Using SIESTA at the LDA level, we obtain the band gap and electron affinity for 16 films with (010) faces. The table below summarizes them. The crystal structures used here come from an earlier relaxation with PBEsol.

```json
[
  {"crystal": "AuBiO3(010)", "crystal structure": "Ama2", "film": "19.8 Å", "band gap (eV)": 0.589, "electron affinity (eV)": 5.10},
  {"crystal": "Cu2SnS3(010)", "crystal structure": "Cc", "film": "17.1 Å", "band gap (eV)": 0.148, "electron affinity (eV)": 4.96},
  {"crystal": "SiGeP2(010)", "crystal structure": "Cm", "film": "6.9 Å", "band gap (eV)": 0.295, "electron affinity (eV)": 4.78},
  {"crystal": "AgIrTe4(010)", "crystal structure": "P2_1/c", "film": "6.6 Å", "band gap (eV)": 0.199, "electron affinity (eV)": 4.61},
  {"crystal": "NaLiSb2Se4(010)", "crystal structure": "Cm", "film": "11.5 Å", "band gap (eV)": 0.439, "electron affinity (eV)": 4.53},
  {"crystal": "HfTiO4(010)", "crystal structure": "Pc", "film": "9.9 Å", "band gap (eV)": 2.975, "electron affinity (eV)": 4.50},
  {"crystal": "AlGaInN3(010)", "crystal structure": "Cm", "film": "4.9 Å", "band gap (eV)": 0.775, "electron affinity (eV)": 4.48},
  {"crystal": "Ge2TeS(010)", "crystal structure": "Cm", "film": "4.0 Å", "band gap (eV)": 0.820, "electron affinity (eV)": 4.12},
  {"crystal": "SiGe3(010)", "crystal structure": "Imm2", "film": "19.6 Å, H-capped", "band gap (eV)": 0.183, "electron affinity (eV)": 4.05},
  {"crystal": "Ga3AlN4(010)", "crystal structure": "Cm", "film": "7.9 Å", "band gap (eV)": 2.024, "electron affinity (eV)": 3.99},
  {"crystal": "Cd3HgTe4(010)", "crystal structure": "Cm", "film": "6.9 Å", "band gap (eV)": 1.791, "electron affinity (eV)": 3.71},
  {"crystal": "SiSn(010)", "crystal structure": "Amm2", "film": "12.7 Å, H-capped", "band gap (eV)": 0.873, "electron affinity (eV)": 3.65},
  {"crystal": "Li2ScBiS4(010)", "crystal structure": "C2/m", "film": "7.6 Å", "band gap (eV)": 2.262, "electron affinity (eV)": 3.32},
  {"crystal": "Li4TaAlO6(010)", "crystal structure": "Amm2", "film": "10.3 Å", "band gap (eV)": 3.126, "electron affinity (eV)": 2.31},
  {"crystal": "Na2SO4(010)", "crystal structure": "Fddd", "film": "7.3 Å", "band gap (eV)": 4.228, "electron affinity (eV)": 2.18},
  {"crystal": "CaF2(010)", "crystal structure": "Pnma", "film": "5.3 Å", "band gap (eV)": 7.080, "electron affinity (eV)": 1.43}
]
```

On the whole, the electron affinity falls as the band gap rises, although the trend admits exceptions. AuBiO3(010) and SiGe3(010) depart from the trend. With a band gap of 0.589 eV, AuBiO3(010) exceeds SiGe3(010) (0.183 eV), yet the electron affinity of AuBiO3(010), 5.10 eV, is larger than that of SiGe3(010), 4.05 eV. Among these crystals, AuBiO3(010) has the largest electron affinity, 5.10 eV, and CaF2(010) the smallest, 1.43 eV.